Calculated change in volume per atom and distance to the site's neighbours for point defects in crystals that contain nickel

Below are 12 point defects in crystals that contain nickel. For each, change in volume per atom and distance to the site's neighbours were computed with PET-OMat-S in UPET 0.3.1.

```
crystal     crystal structure                      defect  change in volume (%)  mean distance to neighbours (Å)
TiNi4SiO8               F-43m  Ga-doped, cell of 28 atoms                   0.4                            2.037
AlNi2SbO6                  R3  Sn-doped, cell of 40 atoms                   2.7                            2.073
MnNiP                   P-62m                    11.1% Pt                   3.2                            2.375
Al4CoNi3                Im-3m  Si-doped, cell of 32 atoms                  -0.6                            2.426
Ni                        fcc                     6.25% W                   2.6                            2.511
Mn3Ni8Pt               P4/mmm                    12.5% Co                   0.1                            2.524
Ni2Si                    Pnma  Al-doped, cell of 24 atoms                   1.4                            2.571
Ni2Ge                P6_3/mmc                      25% Cd                   4.3                            2.624
Ti3NiSi4                   Pm                    6.25% As                  -0.3                            2.642
Ni3Cu3Sn2                Pmm2  Zn-doped, cell of 32 atoms                   0.7                            2.715
ZrNi5                   F-43m   V-doped, cell of 24 atoms                  -2.0                            2.733
Ti2CoNiSi2             Pmn2_1                      25% Hf                   2.9                            2.776
```

The distance to the site's neighbours of Ti2CoNiSi2 with 25% Hf is the largest here, at 2.776 Å. That of Ga-doped TiNi4SiO8 is the smallest, at 2.037 Å. Change in volume per atom and distance to the site's neighbours show no clear relation in this table.